I ran MACE-MPA-0 calculations in MACE for 9 crystals of space group R-3c, and the table gives the resulting elastic constant C13 and volume per atom. Unlike the other columns, the mean atomic mass is taken from the formula rather than from any calculation.

```
crystal    C13 (GPa)  mean atomic mass (u)  volume per atom (Å³)
ScBO3          88.26                 20.75                 10.31
VBO3          118.05                 21.95                  9.36
ScAlO3         87.87                 23.99                  9.65
ScGaO3         80.32                 32.54                 12.00
Al5Cu          62.53                 33.08                 15.62
Na3AgO2        26.24                 34.81                 16.34
ScInO3         78.08                 41.55                 12.75
Sr3CaPtO6      58.93                 54.00                 14.74
HgGeO3         90.22                 64.24                 11.36
```

At the upper end of the elastic constant C13 values is VBO3 with 118.05 GPa. At the lower end is Na3AgO2 with 26.24 GPa. As a rule, though not without exceptions, a larger volume per atom goes together with a lower elastic constant C13 in this table. Compare HgGeO3 with ScAlO3. The volume per atom is 11.36 Å³ for HgGeO3 and 9.65 Å³ for ScAlO3, so it is larger for HgGeO3, yet the elastic constant C13 of HgGeO3, 90.22 GPa, is higher than the 87.87 GPa of ScAlO3. For ScBO3 88.26 GPa, ScAlO3 87.87 GPa, ScGaO3 80.32 GPa, ScInO3 78.08 GPa, with one element exchanged down the periodic table, the elastic constant C13 decreases monotonically.